Results for point defects in crystals that contain zinc: gap between filled and empty levels, maximum atomic spin moment, change in volume per atom and distance to the site's neighbours

Scope: 6 point defects in crystals that contain zinc. Quantities: gap between filled and empty levels, maximum atomic spin moment, change in volume per atom and distance to the site's neighbours. Method: r2SCAN, run in the unnamed plane-wave code.

```
crystal,crystal structure,defect,gap between filled and empty levels (eV),max. spin moment of an atom (μB),change in volume (%),mean distance to neighbours (Å)
ZnS,P6_3mc,"Ir-doped, cell of 48 atoms",0.689,1.54,0.15,2.361
ZnAg2SnS4,Pmn2_1,"As-doped, cell of 32 atoms",0.159,0.23,0.85,2.538
ZnGa2S4,P-42m,"As-doped, cell of 28 atoms",0.919,0.41,1.51,2.410
Mg2ZnCd3O6,Cm,"Ag-doped, cell of 24 atoms",0.000,0.29,-1.20,2.185
ZnCdSi2P4,I-4,"Au-doped, cell of 40 atoms",0.000,0.15,-0.77,2.427
MgZn6Te2Se5,R3m,"Sb-doped, cell of 42 atoms",0.000,0.36,0.83,2.993
```

Sorting by change in volume per atom shows a tendency: a larger change in volume per atom is usually paired with a larger gap between filled and empty levels. As-doped ZnAg2SnS4 departs from the tendency relative to Ir-doped ZnS: a larger change in volume per atom (0.85 % against 0.15 %) with a smaller gap between filled and empty levels (0.159 eV against 0.689 eV). The 3 crystals that contain sulfur have a mean gap between filled and empty levels of 0.589 eV. The others average 0.000 eV.